**Band gap and formation energy for a set of crystals that contain barium**

This table holds calculated band gap and formation energy for 12 crystals that contain barium. The calculations were done in VASP 6.6.1 at the TPSS level. The mean atomic mass column needs no calculation, since it follows from the formula alone.

<table>
<tr><th>crystal</th><th>structure</th><th>band gap (eV)</th><th>formation energy (eV/atom)</th><th>mean atomic mass (u)</th></tr>
<tr><td>BaSrZrTiO6</td><td>Pmm2</td><td>2.491</td><td>-3.2700</td><td>46.00</td></tr>
<tr><td>BaCaSn2O6</td><td>Amm2</td><td>1.145</td><td>-2.2373</td><td>51.08</td></tr>
<tr><td>Ba2TaAlO6</td><td>P4/mmm</td><td>0.916</td><td>-3.0528</td><td>57.86</td></tr>
<tr><td>Ba2HfTiO6</td><td>Fm-3m</td><td>2.445</td><td>-3.2959</td><td>59.70</td></tr>
<tr><td>Ba2TaGaO6</td><td>P4/mmm</td><td>1.226</td><td>-2.7816</td><td>62.13</td></tr>
<tr><td>BaCaHf2O6</td><td>Amm2</td><td>3.804</td><td>-3.4036</td><td>63.04</td></tr>
<tr><td>Ba2LaTaO6</td><td>P4/mmm</td><td>0.000</td><td>-2.8862</td><td>69.05</td></tr>
<tr><td>BaTaPO2</td><td>P4/mmm</td><td>0.000</td><td>-1.9759</td><td>76.25</td></tr>
<tr><td>BaAs2</td><td>P6/mmm</td><td>0.000</td><td>-0.8382</td><td>95.72</td></tr>
<tr><td>Ba2AlOsSe6</td><td>Fm-3m</td><td>0.000</td><td>-0.8522</td><td>96.57</td></tr>
<tr><td>BaSb2</td><td>P6/mmm</td><td>0.000</td><td>-0.7198</td><td>126.95</td></tr>
<tr><td>BaPtGe</td><td>P-6m2</td><td>0.000</td><td>-0.7430</td><td>135.01</td></tr>
</table>

There is a tendency for the formation energy to be lower when the band gap is larger. Compare BaCaSn2O6 with Ba2LaTaO6. The band gap of BaCaSn2O6 is larger (1.145 eV against 0.000 eV), while its formation energy is higher (-2.2373 eV/atom against -2.8862 eV/atom), contrary to the tendency. Ba2TaGaO6 and Ba2TaAlO6 form a further exception. Of the two, Ba2TaGaO6 has the larger band gap, 1.226 eV versus 0.916 eV for Ba2TaAlO6. Its formation energy, however, is higher: -2.7816 eV/atom for Ba2TaGaO6 and -3.0528 eV/atom for Ba2TaAlO6. The formation energy ranges from -3.4036 eV/atom for BaCaHf2O6 to -0.7198 eV/atom for BaSb2.